## Table of lattice parameter a, density and density of states near the Fermi level for crystals of space group P3m1 that contain carbon

Calculations with r2SCAN in VASP give the lattice parameter a, density and density of states near the Fermi level for each of the 11 crystals of space group P3m1 that contain carbon in the table. These results do not tell us whether each crystal can actually be made. Some of them are known only from calculations.

```
crystal     a (Å)  density (g/cm³)  DOS within 0.2 eV of the Fermi level (states/eV per atom)
TaCr2CN2   2.8051             9.82                                                       0.35
Ti2VCN2    2.9862             5.51                                                       0.44
TaNbMo2C2  3.1031            10.23                                                       0.35
TaSi4C5    3.1375             5.26                                                       0.26
ZrWC       3.1385            11.02                                                       0.32
Hf3V3C4    3.1401             9.58                                                       0.35
Hf3Cr3C4   3.1768             9.51                                                       0.20
HfNbWC3    3.1815            12.01                                                       0.34
SiGe4C3    3.5172             4.75                                                       0.18
SiGe3C2    3.6462             4.48                                                       0.18
Si3Ge3PbC  3.8577             5.26                                                       0.07
```

- The lattice parameter a ranges from 2.8051 Å for TaCr2CN2 to 3.8577 Å for Si3Ge3PbC.
- There is a general trend in the table. When the lattice parameter a is larger, the density of states near the Fermi level is in most cases lower.
- Compare Hf3V3C4 with TaSi4C5: the lattice parameter a is larger for Hf3V3C4 (3.1401 Å) than for TaSi4C5 (3.1375 Å), while the density of states near the Fermi level of Hf3V3C4 (0.35 states/eV per atom) is higher than that of TaSi4C5 (0.26 states/eV per atom). This is an exception to the tendency.
- A mean lattice parameter a of 3.6737 Å is found for the 3 crystals that contain germanium, against 3.0836 Å for the remaining ones.
- The lattice parameter a of Hf3V3C4 (3.1401 Å) is close to that of Hf3Cr3C4 (3.1768 Å). Their density of states near the Fermi level, however, differs clearly, at 0.35 states/eV per atom against 0.20 states/eV per atom.